The ionisation energy and mean nearest-neighbour distance of single layers

Below are the ionisation energy and mean nearest-neighbour distance of 12 single layers. All values come from calculations with PBE+D3(BJ) in GPAW.

```json
[
  {"crystal": "WSe2", "ionisation energy (eV)": 5.1, "mean nearest-neighbour distance (Å)": 2.5369},
  {"crystal": "K2Pb3C3O9F2", "ionisation energy (eV)": 5.1, "mean nearest-neighbour distance (Å)": 1.7080},
  {"crystal": "Mo2TeS3", "ionisation energy (eV)": 5.3, "mean nearest-neighbour distance (Å)": 2.4506},
  {"crystal": "WMoSe2S2", "ionisation energy (eV)": 5.4, "mean nearest-neighbour distance (Å)": 2.4474},
  {"crystal": "ZrHf2Se6", "ionisation energy (eV)": 5.5, "mean nearest-neighbour distance (Å)": 2.6735},
  {"crystal": "PtSe2", "ionisation energy (eV)": 5.6, "mean nearest-neighbour distance (Å)": 2.5172},
  {"crystal": "SiGe5P6", "ionisation energy (eV)": 5.7, "mean nearest-neighbour distance (Å)": 2.3341},
  {"crystal": "InBiSe3", "ionisation energy (eV)": 5.7, "mean nearest-neighbour distance (Å)": 2.7952},
  {"crystal": "Y2Te2Se", "ionisation energy (eV)": 5.7, "mean nearest-neighbour distance (Å)": 2.9617},
  {"crystal": "Ti2Sn3S10", "ionisation energy (eV)": 6.4, "mean nearest-neighbour distance (Å)": 2.4697},
  {"crystal": "Mg2ZnCl6", "ionisation energy (eV)": 7.9, "mean nearest-neighbour distance (Å)": 2.4870},
  {"crystal": "V2O5", "ionisation energy (eV)": 8.8, "mean nearest-neighbour distance (Å)": 1.6985}
]
```

No clear connection between the ionisation energy and the mean nearest-neighbour distance can be read from this table. If we take only the 6 crystals that contain selenium, the mean ionisation energy is 5.5 eV. The crystals outside this group give a mean of 6.5 eV.